# Table of lattice parameter a and formation energy for crystals of space group P4/nmm that contain carbon

Using UPET with PET-OMat-S, we computed the lattice parameter a and formation energy of 7 crystals of space group P4/nmm that contain carbon. The results are listed in the table.

| crystal | a (Å) | formation energy (eV/atom) |
|---|---|---|
| ZrTiC2 | 3.23 | -0.82 |
| LiScC2 | 3.36 | -0.34 |
| YMnC | 3.34 | -0.29 |
| ScPdC2 | 3.60 | -0.11 |
| ScAgC2 | 3.60 | 0.16 |
| ScAuC2 | 3.68 | 0.25 |
| ScHgC2 | 3.69 | 0.31 |

I found that a higher formation energy usually went together with a larger lattice parameter a. YMnC and LiScC2 went against this. With -0.29 eV/atom, YMnC had a higher formation energy than LiScC2, which had -0.34 eV/atom. Even so, the lattice parameter a of YMnC, 3.34 Å, was smaller than that of LiScC2, 3.36 Å.